For 12 crystals that contain oxygen, the minimum direct gaps given below were obtained from PBE0@PBE calculations performed with GPAW. The crystal structures had previously been relaxed with r2SCAN. The mean atomic mass is not a calculated quantity but follows directly from the chemical formula.

\begin{tabular}{lrrr}
\hline
crystal & structure & minimum direct gap (eV) & mean atomic mass (u) \\
\hline
SiO2 & P3\_221 & 8.9 & 20 \\
Ba2ZrSnO6 & Fm-3m & 6.7 & 58 \\
LaLuTaNbO8 & P2 & 6.5 & 60 \\
BaZrO3 & cubic perovskite & 6.0 & 55 \\
MgZrCdGeO6 & R3 & 5.5 & 40 \\
Ca2TaBiO6 & Amm2 & 5.4 & 57 \\
Y2O3 & P2\_1/m & 5.3 & 45 \\
Ga2O3 & Pbcn & 5.0 & 37 \\
BaZr2SnO6 & Pmm2 & 4.9 & 53 \\
MgSb2O6 & P4\_2/mnm & 3.9 & 40 \\
MgGeO2 & Pnma & 2.6 & 32 \\
CdSnO3 & Cm & 2.4 & 56 \\
\hline
\end{tabular}

Of all entries, SiO2 shows the largest minimum direct gap, 8.9 eV, and CdSnO3 the smallest, 2.4 eV. No clear relation between the minimum direct gap and the mean atomic mass is apparent in these data. For the 3 crystals that contain magnesium, the mean minimum direct gap amounts to 4.0 eV. The remaining crystals average 5.7 eV.